Calculated values of the elastic constant C44 and elastic constant C11 are reported here for 14 crystals of space group F-43m. All calculations were carried out in SevenNet at the SevenNet-0 level.

| crystal | C44 (GPa) | C11 (GPa) |
|---|---|---|
| GaAg2Pt | 3 | 113 |
| NaMg4Sc | 14 | 53 |
| VMnAlCo | 18 | 226 |
| InAgIr4O8 | 25 | 113 |
| InCu4Ag | 32 | 146 |
| AlNiAgRu | 32 | 140 |
| TiCu2Pt | 40 | 149 |
| TiCu2Ir | 43 | 171 |
| Sc4ZnCdO8 | 66 | 194 |
| NbCo4Mo | 66 | 281 |
| TaMnAlCo | 75 | 241 |
| NbMnAlCo | 76 | 239 |
| MgAl4CuO8 | 103 | 236 |
| HfGe5N8 | 109 | 294 |

Of all entries, HfGe5N8 has the highest elastic constant C11, at 294 GPa, while NaMg4Sc has the lowest, at 53 GPa. A tendency is seen for the elastic constant C11 to rise with the elastic constant C44: a higher elastic constant C44 mostly goes with a higher elastic constant C11. This tendency is not followed by TiCu2Pt and VMnAlCo. Although TiCu2Pt has the higher elastic constant C44 (40 GPa, compared with 18 GPa for VMnAlCo), its elastic constant C11 of 149 GPa is lower than the 226 GPa of VMnAlCo. MgAl4CuO8 and NbCo4Mo also depart from the tendency. Although a higher elastic constant C44 is obtained for MgAl4CuO8 (103 GPa, compared with 66 GPa for NbCo4Mo), its elastic constant C11 of 236 GPa is lower than the 281 GPa found for NbCo4Mo. A steady rise of the elastic constant C11 is found down the group in the series VMnAlCo 226 GPa, NbMnAlCo 239 GPa, TaMnAlCo 241 GPa. For the 4 entries that contain cobalt, the mean elastic constant C11 comes to 247 GPa. The other entries give a mean of 161 GPa.